Calculated band gaps for crystals that contain oxygen

We now look at 14 crystals that contain oxygen. Their band gaps, as given below, come from B3LYP calculations carried out in the unnamed code. We take the crystal structures as relaxed earlier with PBEsol. The mean atomic mass is not a calculated result. It follows directly from the chemical formula.

```
crystal     structure  band gap (eV)  mean atomic mass (u)
SnO2            I-42d           4.14                 50.24
Sr2ZrTiO6      P4/mcc           4.35                 41.03
LaN3O6            R3m           4.42                 27.69
BaSrZrTiO6     P4_2/m           4.28                 46.00
LaNb2AgO7       I-4m2           2.73                 49.51
SrCaTi2O6       I-42m           4.05                 31.94
SiO2            I-42d           7.84                 20.03
Tl2CuAuO2        C2/m           1.98                116.88
Li2BiSbO6          R3           3.53                 44.06
SiGeSn2O8        Cmm2           3.62                 38.84
GeO2            I-42d           5.63                 34.88
TiGeO4           Cmmm           3.21                 30.75
TiO2             Pnma           5.05                 26.62
CO2             I-42d          10.22                 14.67
```

The largest band gap in the table belongs to CO2 (10.22 eV). The smallest band gap belongs to Tl2CuAuO2 (1.98 eV). There is a general tendency for the mean atomic mass to be lower in crystals whose band gap is larger. Not every pair follows this. Although BaSrZrTiO6 has a larger band gap than TiGeO4 (4.28 eV against 3.21 eV), its mean atomic mass is higher (46.00 u against 30.75 u).